This table covers 13 point defects in crystals that contain oxygen. Listed are change in volume per atom and maximum gap near the Fermi level, calculated at the r2SCAN level with the unnamed code.

| crystal | crystal structure | defect | change in volume (%) | max. gap near the Fermi level (eV) |
|---|---|---|---|---|
| In2Ge2O7 | C2/m | 16.7% Si | −1.557 | 2.91 |
| BaSb2O6 | P-31m | Sr-doped, cell of 54 atoms | −1.260 | 3.76 |
| SnSiO4 | C222_1 | Ga-doped, cell of 24 atoms | −1.034 | 3.61 |
| Bi2S3O12 | C2/c | Ti-doped, cell of 34 atoms | −0.748 | 2.33 |
| Ta2O5 | Pmmn | 12.5% Sb | −0.360 | 2.75 |
| Sc2AlGaO6 | R3 | Zn-doped, cell of 40 atoms | 0.434 | 4.53 |
| Zn2CuAs2O8 | P-1 | 6.25% N | 0.487 | 1.14 |
| Zn3AlInO6 | R3m | Ga-doped, cell of 44 atoms | 0.589 | 1.80 |
| LiNbO2 | P6_3/mmc | 2.78% Se | 2.457 | 1.79 |
| Mg2ZnO3 | P-3m1 | In-doped, cell of 48 atoms | 2.913 | 3.01 |
| ZnO | wurtzite | 5.56% Te | 3.453 | 1.05 |
| Sr2SnO4 | Cmce | Bi-doped, cell of 28 atoms | 3.822 | 2.13 |
| TiO2 | rutile | 12.5% Br | 14.238 | 0.92 |

The largest maximum gap near the Fermi level in the table belongs to Zn-doped Sc2AlGaO6 at 4.53 eV, the smallest to TiO2 with 12.5% Br at 0.92 eV. Change in volume per atom generally runs against maximum gap near the Fermi level: crystals whose maximum gap near the Fermi level is larger mostly have a smaller change in volume per atom. Zn-doped Sc2AlGaO6 and In2Ge2O7 with 16.7% Si do not fit this pattern. Maximum gap near the Fermi level is larger for Zn-doped Sc2AlGaO6 (4.53 eV against 2.91 eV), while its change in volume per atom is larger (0.434 % against −1.557 %). In-doped Mg2ZnO3 and Ti-doped Bi2S3O12 also break the tendency. In-doped Mg2ZnO3 has the larger maximum gap near the Fermi level of the two, 3.01 eV against 2.33 eV, but its change in volume per atom of 2.913 % is larger than the −0.748 % of Ti-doped Bi2S3O12. Averaged over the 4 crystals that contain zinc, maximum gap near the Fermi level is 1.75 eV. Over the other crystals it is 2.75 eV.